# Elastic constant C44, elastic constant C12, elastic constant C33 and lattice parameter c for a set of crystals of space group R-3 that contain sulfur

Here you find 7 crystals of space group R-3 that contain sulfur. For each of them, the elastic constant C44, elastic constant C12, elastic constant C33 and lattice parameter c were calculated with PET-OMat-S+D3(BJ) in UPET 0.3.1, and the table shows the results.

```
crystal	C44 (GPa)	C12 (GPa)	C33 (GPa)	c (Å)
HfSn2S6	12.0	38	43.1	17.338
ZnSnS3	5.9	52	37.5	17.855
HgSnS3	5.3	54	46.0	18.124
ScInB2S6	30.8	61	86.1	18.534
LuScB2S6	34.0	66	79.5	18.909
YScB2S6	30.2	65	80.8	19.188
LaScB2S6	12.1	63	69.5	20.041
```

Crystals with a larger lattice parameter c tend to have a higher elastic constant C12 as well. Not every pair fits. Take LaScB2S6 (lattice parameter c 20.041 Å, elastic constant C12 63 GPa) and LuScB2S6 (lattice parameter c 18.909 Å, elastic constant C12 66 GPa): LaScB2S6 has the larger lattice parameter c, yet its elastic constant C12 is lower. The lattice parameter c ranges from 17.338 Å for HfSn2S6 to 20.041 Å for LaScB2S6.